Volume per atom, density and minimum direct gap of crystals of space group C2/c

Listed here are 15 crystals of space group C2/c together with their volume per atom, density and minimum direct gap. The calculations used PBEsol as implemented in VASP 6.6.1. Only the mean atomic mass is not calculated. It is fixed by the formula.

\begin{tabular}{lrrrr}
\hline
crystal & volume per atom (Å³) & density (g/cm³) & minimum direct gap (eV) & mean atomic mass (u) \\
\hline
ScGaO3 & 12.5 & 4.33 & 2.851 & 32.54 \\
MgC2 & 11.9 & 2.25 & 3.398 & 16.11 \\
LiInW2O8 & 11.5 & 7.40 & 3.173 & 51.45 \\
LiVO3 & 15.3 & 2.29 & 3.147 & 21.18 \\
K2Sb4S7 & 26.5 & 3.81 & 1.349 & 60.74 \\
GaCuW2O8 & 10.7 & 8.14 & 0.858 & 52.41 \\
Sn2TeO5 & 14.2 & 6.50 & 1.407 & 55.63 \\
AlTlF4 & 13.6 & 6.26 & 4.413 & 51.23 \\
Pb2TeO5 & 14.7 & 8.78 & 2.263 & 77.75 \\
Ag2GeO2 & 15.0 & 7.08 & 1.389 & 64.07 \\
RbLiF2 & 15.5 & 3.49 & 6.390 & 32.60 \\
Ca2TeO5 & 12.8 & 4.68 & 2.708 & 35.97 \\
ZnP2O6 & 11.4 & 3.61 & 4.835 & 24.81 \\
PdSeO4 & 15.8 & 4.37 & 1.440 & 41.56 \\
SrC2S2N2 & 18.6 & 2.60 & 3.748 & 29.11 \\
\hline
\end{tabular}

- On the whole, density follows mean atomic mass: where the mean atomic mass is higher, the density tends to be higher.
- The trend does not hold for K2Sb4S7 and AlTlF4. Although the mean atomic mass of K2Sb4S7 is higher (60.74 u versus 51.23 u), its density is lower (3.81 g/cm³ versus 6.26 g/cm³).
- Volume per atom explains the result. For K2Sb4S7 it is 26.5 Å³, for AlTlF4 only 13.6 Å³, and the difference is large enough that K2Sb4S7 is less dense despite its heavier atoms.
- Split by whether they contain oxygen, the crystals differ in mean density: 5.72 g/cm³ for those 10, 3.68 g/cm³ for the others.
- Pb2TeO5 and MgC2 mark the two ends of the range in density, with 8.78 g/cm³ and 2.25 g/cm³.